## Calculated band gap, formation energy and density of states near the Fermi level for crystals that contain lead

Here are the band gap, formation energy and density of states near the Fermi level I got for 14 crystals that contain lead. All values were calculated in VASP with r2SCAN.

```
crystal        structure  band gap (eV)  formation energy (eV/atom)  DOS within 0.2 eV of the Fermi level (states/eV per atom)
Ge4SnPb             P3m1          0.000                        0.14                                                      0.095
NaPbSb            P4/nmm          0.000                       -0.22                                                      0.150
Zn3PbTe4           Pm-3m          0.000                       -0.20                                                      0.231
Cu2HgPbTe4         I-42m          0.000                       -0.16                                                      0.235
Cd2Pb       antifluorite          0.000                        0.12                                                      0.293
Si7Pb3             I-4m2          0.000                        0.20                                                      0.321
Mg2CdPb            F-43m          0.000                        0.05                                                      0.367
HfNbPb2O6         P4/mmm          0.000                       -2.50                                                      0.380
Ag2Pb       antifluorite          0.000                        0.29                                                      0.393
Rh3Pb2Se2           R-3m          0.000                       -0.39                                                      0.434
CaMg2Pb           P4/mmm          0.000                       -0.13                                                      0.521
Pt4GePb            P-6m2          0.000                       -0.01                                                      0.560
K2PbBrF6           Fm-3m          0.000                       -2.07                                                      0.879
IrPb           CsCl type          0.000                        0.61                                                      1.301
```

I could not see any clear link between the density of states near the Fermi level and the formation energy in these results. The formation energy ranged from -2.50 eV/atom for HfNbPb2O6 up to 0.61 eV/atom for IrPb.